The entries of the following table give the change in volume per atom and distance to the site's neighbours of 6 point defects in crystals that contain tellurium, as computed with PBEsol in the unnamed plane-wave code.

| crystal | crystal structure | defect | change in volume (%) | mean distance to neighbours (Å) |
|---|---|---|---|---|
| Sb4Te5Se | P1 | Bi-doped, cell of 40 atoms | −0.324 | 3.0553 |
| AgAuTe4 | P2/c | Sb-doped, cell of 24 atoms | −2.888 | 2.9912 |
| Te | P3_121 | 1.85% Sb | −0.192 | 2.9213 |
| ZnCuAgSnTe4 | I-4 | In-doped, cell of 32 atoms | −0.334 | 2.8050 |
| ZnInAsTe | R3m | Bi-doped, cell of 28 atoms | 0.168 | 2.6981 |
| HgTe | zinc blende | As-doped, cell of 32 atoms | −1.726 | 2.5649 |

The distance to the site's neighbours and the change in volume per atom do not appear to be related in any consistent way for these crystals. At 3.0553 Å, the distance to the site's neighbours of Bi-doped Sb4Te5Se is largest among these crystals, and at 2.5649 Å, that of As-doped HgTe is smallest.